## Computed linear thermal expansion coefficient at 300 K and maximum zone-centre phonon frequency without LO shift of crystals that contain palladium

The linear thermal expansion coefficient at 300 K and maximum zone-centre phonon frequency without LO shift shown here for 12 crystals that contain palladium were obtained by calculation, with PET-OMAD-S as the method and UPET 0.3.1 as the program.

```
crystal              linear thermal expansion at 300 K (×10⁻⁶/K)  max. phonon at Γ, no LO shift (cm⁻¹)
VPd (P4/mmm)                                                 9.4                                   245
PdAs2 (Pa-3)                                                 9.7                                   258
TaPd (P4/mmm)                                               11.1                                   174
HfAlPd2 (Heusler)                                           13.3                                   239
ScAlPd2 (Heusler)                                           14.2                                   268
BaPd2 (cubic Laves)                                         14.4                                   192
LiAl2Pd (Heusler)                                           14.8                                   421
Pd3Pb (Cu3Au type)                                          15.8                                   179
YInPd2 (Heusler)                                            16.2                                   173
ScPd2Sn (Heusler)                                           16.9                                   210
CaPd (CsCl type)                                            18.7                                   163
Rb2PdC2 (P-3m1)                                             21.2                                  1812
```

The maximum zone-centre phonon frequency without LO shift spans from 163 cm⁻¹ for CaPd up to 1812 cm⁻¹ for Rb2PdC2. The linear thermal expansion coefficient at 300 K and the maximum zone-centre phonon frequency without LO shift do not appear to be connected in any evident way here.